**Computed elastic constant C12, maximum atomic spin moment and density, crystals of the CsCl type**

Given: the elastic constant C12, maximum atomic spin moment and density of 6 crystals of the CsCl type, as calculated with PBE in GPAW.

| crystal | C12 (GPa) | max. spin moment of an atom (μB) | density (g/cm³) |
|---|---|---|---|
| MnCd | 71 | 3.6 | 7.84 |
| MnRh | 144 | 3.4 | 9.34 |
| FeRh | 166 | 3.2 | 9.62 |
| FePd | 180 | 3.0 | 9.47 |
| FePt | 229 | 3.0 | 14.52 |
| CeMg | 29 | 0.7 | 4.81 |

Crystals with a higher density mostly have a higher elastic constant C12. FeRh and FePd go against it. Although the density of FeRh (9.62 g/cm³) is higher than that of FePd (9.47 g/cm³), its elastic constant C12 (166 GPa) is lower than the 180 GPa of FePd.